**Calculated density of states near the Fermi level and Fermi velocity for crystals of space group C2/m that contain platinum**

The table lists the density of states near the Fermi level and Fermi velocity of 7 crystals of space group C2/m that contain platinum, calculated with r2SCAN in the unnamed plane-wave code. Each structure had first been relaxed with PBE. Mean atomic masses are given for reference and follow from the formulae.

```
crystal	mean atomic mass (u)	DOS within 0.2 eV of the Fermi level (states/eV per atom)	mean Fermi velocity (×10⁵ m/s)
CoNi2Pt	92.8	1.011	3.1
Mg2PdPt	87.5	0.373	7.8
Cd2PdPt	131.6	0.423	7.0
Fe2NiPt	91.4	0.803	3.4
NiPtW2	155.4	0.811	4.8
NiPt	126.9	1.036	3.2
Hg2PdPt	175.7	0.365	7.6
```

The highest Fermi velocity belongs to Mg2PdPt and the lowest Fermi velocity to CoNi2Pt. Where the Fermi velocity is higher, the density of states near the Fermi level is mostly lower. For Mg2PdPt and Hg2PdPt the order is different: Mg2PdPt has the higher Fermi velocity (7.8 ×10⁵ m/s versus 7.6 ×10⁵ m/s), while its density of states near the Fermi level (0.373 states/eV per atom) is higher than that of Hg2PdPt (0.365 states/eV per atom). The mean Fermi velocity is 7.5 ×10⁵ m/s over the 3 crystals that contain palladium and 3.6 ×10⁵ m/s over the remainder.